The table below lists density and Debye temperature for 8 crystals that contain carbon, calculated with MACE-MPA-0 in MACE.

```
crystal    structure  density (g/cm³)  elastic Debye temperature (K)
TaNb2CN2        C2/m            10.13                         418.69
TiTa2SiC2       I4mm             9.44                         406.88
GeSnPb3C3       Pmm2             8.51                         244.54
Zr4HfCN4        R-3m             8.27                         607.45
Nb4C3N          Fmm2             7.57                         497.05
Al2Fe6C       P4/mmm             6.73                         555.35
Zr2VCN2         Imm2             6.62                         638.45
Si9C5            R3m             3.00                         686.55
```

The Debye temperature ranges from 244.54 K for GeSnPb3C3 to 686.55 K for Si9C5. The data indicate that a lower Debye temperature is usually found alongside a higher density. Against the tendency, TaNb2CN2 shows a higher density than GeSnPb3C3 (10.13 g/cm³ against 8.51 g/cm³) together with a higher Debye temperature (418.69 K against 244.54 K). The calculations do not establish that every one of these crystals can be produced. Some of them exist only on paper.